## Minimum direct gaps of crystals that contain nitrogen

We calculated the minimum direct gaps of 9 crystals that contain nitrogen with RPBE, running the calculations in SIESTA 5.4.2. The table gathers the results. Before these calculations, the crystal structures had been relaxed with a different method, LDA. The mean atomic mass was not calculated in the usual sense. You can get it from the formula alone.

| crystal | structure | mean atomic mass (u) | minimum direct gap (eV) |
|---|---|---|---|
| TiSi5N8 | I-4 | 21.5 | 2.8 |
| Si5GeN8 | Pm | 23.2 | 4.4 |
| Si5GeN8 | I-4 | 23.2 | 4.0 |
| ZrSi5N8 | I-4 | 24.6 | 3.5 |
| HfSi5N8 | I-4 | 30.8 | 3.6 |
| Sc3AlInN5 | I4mm | 34.7 | 0.3 |
| Ge3N4 | Fd-3m | 39.1 | 2.4 |
| Ge3N4 | P6_3/m | 39.1 | 2.4 |
| Ge3N4 | I-43d | 39.1 | 2.2 |

As a rough rule, crystals with a larger minimum direct gap tend to have a lower mean atomic mass. The trend breaks for HfSi5N8 and TiSi5N8: HfSi5N8 has a larger minimum direct gap (3.6 eV, against 2.8 eV for TiSi5N8), but the mean atomic mass of HfSi5N8 is higher, at 30.8 u against 21.5 u. A second case worth looking at involves Ge3N4 (Fd-3m) and Sc3AlInN5. Here Ge3N4 (Fd-3m) has the larger minimum direct gap, with 2.4 eV against 0.3 eV for Sc3AlInN5. Its mean atomic mass, however, is higher, at 39.1 u compared with 34.7 u for Sc3AlInN5.